### Table of Debye temperature and lattice parameter a for crystals with the Heusler structure

This table holds calculated Debye temperature and lattice parameter a for 12 crystals with the Heusler structure. I ran the calculations in MACE at the MACE-MPA-0 level.

```
crystal  elastic Debye temperature (K)  a (Å)
CsNa2Bi                          151.0   8.28
TmInAu2                          176.8   6.95
TaAl2Ni                          223.8   6.10
LiMg2Ag                          316.8   6.67
Li2LaIn                          317.1   7.08
TiCo2Sn                          341.7   6.06
LiMg2Zn                          364.0   6.61
Zn2RhRu                          369.1   6.06
ZrGaCo2                          417.0   6.05
TaAlRu2                          480.3   6.18
LiAl2Co                          597.6   5.84
CrBe2Co                          639.8   5.33
```

The Debye temperature ranges from 151.0 K for CsNa2Bi to 639.8 K for CrBe2Co. In most pairs of crystals, the one with the larger lattice parameter a has the lower Debye temperature. The tendency does not hold for TaAlRu2 and TiCo2Sn. The lattice parameter a of TaAlRu2 is larger (6.18 Å against 6.06 Å), but its Debye temperature (480.3 K) is higher than that of TiCo2Sn (341.7 K). The tendency likewise fails for Li2LaIn and TaAl2Ni. With 7.08 Å, Li2LaIn has the larger lattice parameter a of the two (TaAl2Ni: 6.10 Å), and still its Debye temperature of 317.1 K is higher than the 223.8 K of TaAl2Ni.